Calculations with PET-OMAD-S+D3(BJ), carried out in UPET, yielded the mean nearest-neighbour distance, Young's modulus, longitudinal speed of sound and elastic constant C13 of the 7 crystals that contain tin shown in the table.

| crystal | structure | mean nearest-neighbour distance (Å) | Young's modulus (GPa) | longitudinal speed of sound (km/s) | C13 (GPa) |
|---|---|---|---|---|---|
| Si5SnC6 | P31m | 1.89 | 379 | 9.972 | 64 |
| Si4SnC5 | P3m1 | 1.90 | 357 | 9.598 | 61 |
| Mg4Si3SnN8 | P3m1 | 1.82 | 199 | 8.243 | 83 |
| GeSn3O8 | R-3 | 1.97 | 289 | 7.053 | 117 |
| Mg4SiSn3N8 | P3m1 | 1.93 | 139 | 6.527 | 85 |
| MgSnN2 | I-42d | 2.07 | 154 | 6.366 | 113 |
| MgSnN2 | R3m | 2.03 | 147 | 6.250 | 66 |

A higher longitudinal speed of sound is in general accompanied by a higher Young's modulus. An exception is formed by Mg4Si3SnN8 and GeSn3O8: Mg4Si3SnN8 has the higher longitudinal speed of sound (8.243 km/s against 7.053 km/s), yet its Young's modulus is lower (199 GPa against 289 GPa). For the 4 crystals that contain silicon, the mean longitudinal speed of sound amounts to 8.585 km/s. For all others it is 6.556 km/s. With 9.972 km/s, the longitudinal speed of sound of Si5SnC6 is the highest in the table. That of MgSnN2 (R3m), 6.250 km/s, is the lowest.